We calculated the maximum zone-centre phonon frequency without LO shift, elastic constant C11, elastic constant C13 and elastic constant C12 for 7 crystals of space group R3m with SG4 in VASP 6.6.1, and the results are listed below.

| crystal | max. phonon at Γ, no LO shift (cm⁻¹) | C11 (GPa) | C13 (GPa) | C12 (GPa) |
|---|---|---|---|---|
| AlTlAsP | 412.1 | 113.14 | 36 | 44.2 |
| Ga2In5As7 | 252.2 | 99.19 | 35 | 40.5 |
| Ga2In5N7 | 658.3 | 233.06 | 88 | 101.2 |
| InCdAsTe | 203.9 | 75.16 | 31 | 33.8 |
| Ga2In5Sb7 | 203.3 | 75.14 | 27 | 31.7 |
| GaHgSbTe | 209.1 | 73.82 | 30 | 30.0 |
| GaHgSbSe | 229.3 | 81.98 | 32 | 33.0 |

Crystals with a higher elastic constant C13 mostly have a higher maximum zone-centre phonon frequency without LO shift as well. Here is one case that does not fit: the elastic constant C13 is 31 GPa for InCdAsTe and 30 GPa for GaHgSbTe, while the maximum zone-centre phonon frequency without LO shift is 203.9 cm⁻¹ for InCdAsTe and 209.1 cm⁻¹ for GaHgSbTe, so InCdAsTe has the lower maximum zone-centre phonon frequency without LO shift of the two.